## Elemental crystals: volume per atom, density and density of states near the Fermi level

Calculated with PW91 in VASP, the volume per atom, density and density of states near the Fermi level of 9 elemental crystals are collected in the table below.

| crystal | structure | volume per atom (Å³) | density (g/cm³) | DOS within 0.2 eV of the Fermi level (states/eV per atom) |
|---|---|---|---|---|
| Al | I4_1/amd | 19.28 | 2.32 | 0.50 |
| Al | R-3c | 17.15 | 2.61 | 0.42 |
| Si | I4_1/amd | 15.46 | 3.02 | 0.36 |
| Ge | diamond | 24.13 | 5.00 | 0.03 |
| Sn | diamond | 36.73 | 5.37 | 0.08 |
| Ge | R-3 | 21.84 | 5.52 | 0.14 |
| Cu | fcc | 12.01 | 8.78 | 0.30 |
| Ag | bcc | 17.98 | 9.96 | 0.29 |
| Ir | fcc | 14.66 | 21.78 | 0.97 |

Among these crystals, Ir has the highest density of states near the Fermi level, at 0.97 states/eV per atom, while Ge (diamond) has the lowest, at 0.03 states/eV per atom. Where the volume per atom is larger, the density of states near the Fermi level is usually lower. With a volume per atom of 19.28 Å³, Al (I4_1/amd) exceeds Cu (12.01 Å³) in this respect, yet the density of states near the Fermi level of Al (I4_1/amd), 0.50 states/eV per atom, is higher than that of Cu, 0.30 states/eV per atom.